For 8 films with (110) faces, the minimum direct gap, ionisation energy and electron affinity were calculated with r2SCAN using VASP, and the values are given below. The crystal structures had been relaxed with PBE before these calculations were made.

```
crystal        crystal structure                    film  minimum direct gap (eV)  ionisation energy (eV)  electron affinity (eV)
BN(110)              zinc blende                   9.0 Å                    3.333                    6.91                   4.013
B2SbP(110)                     –   8 Å, P at the surface                    0.478                    5.01                   4.699
In2SbAs(110)                   –  9 Å, As at the surface                    0.797                    4.97                   4.175
CdBiS2Br(110)               C2/m                   7.8 Å                    2.371                    6.48                   4.154
AlN(110)             zinc blende                   9.3 Å                    3.353                    5.90                   2.852
YIrC2(110)                  Amm2                   8.5 Å                    0.423                    3.65                   3.298
Hg3TeSe2(110)                  –  7 Å, Se at the surface                    0.660                    5.58                   4.924
YScN2(110)                P4/mmm                  21.3 Å                    0.409                    3.35                   2.944
```

- For BN(110) an ionisation energy of 6.91 eV was obtained, the highest in the set, and for YScN2(110) one of 3.35 eV, the lowest.
- A tendency is seen for the minimum direct gap to rise with the ionisation energy: a higher ionisation energy mostly goes with a larger minimum direct gap.
- An exception is found in BN(110) and AlN(110): the ionisation energy of BN(110) is higher (6.91 eV against 5.90 eV), yet its minimum direct gap is smaller (3.333 eV against 3.353 eV).